For 12 crystals that contain bismuth we calculated the elastic constant C13, mean nearest-neighbour distance and shear modulus with SevenNet-0+D3(BJ), running SevenNet, and the results are summarised below. The mean atomic mass follows from the formula alone and needs no calculation.

| crystal | C13 (GPa) | mean nearest-neighbour distance (Å) | mean atomic mass (u) | shear modulus (GPa) |
|---|---|---|---|---|
| NaBiAsBr (R3m) | 19.9 | 2.8032 | 96.7 | 10.96 |
| GaInBi2O6 (P-6m2) | 122.7 | 2.1069 | 69.8 | 37.14 |
| Sc3BiO6 (R3) | 97.7 | 2.0989 | 44.0 | 59.72 |
| GaTlBi2O6 (P-6m2) | 114.6 | 2.1350 | 78.8 | 29.99 |
| Bi3SbS6 (R3m) | 25.0 | 2.7557 | 94.1 | 14.55 |
| In4BiSb3 (P-4m2) | 35.4 | 2.8470 | 129.2 | 10.97 |
| Bi4Sb2Te5Se (P3m1) | 34.2 | 3.0458 | 149.7 | 12.59 |
| NaSn2BiO6 (P4/mmm) | 96.7 | 2.1800 | 56.5 | 76.51 |
| In3BiO6 (R3) | 97.2 | 2.1704 | 64.9 | 46.77 |
| Bi2Te3 (R3m) | 27.9 | 3.0991 | 160.2 | 9.85 |
| Ga2InBiO6 (P-3m1) | 135.5 | 2.0290 | 55.9 | 53.94 |
| Cs4TaBiF12 (P-3m1) | 9.0 | 2.2956 | 63.9 | 5.42 |

The shear modulus generally follows the elastic constant C13: where one is higher, the other is usually higher. The tendency does not hold for GaInBi2O6 against NaSn2BiO6: the elastic constant C13 is higher for GaInBi2O6 (122.7 GPa against 96.7 GPa), whereas its shear modulus is lower (37.14 GPa against 76.51 GPa).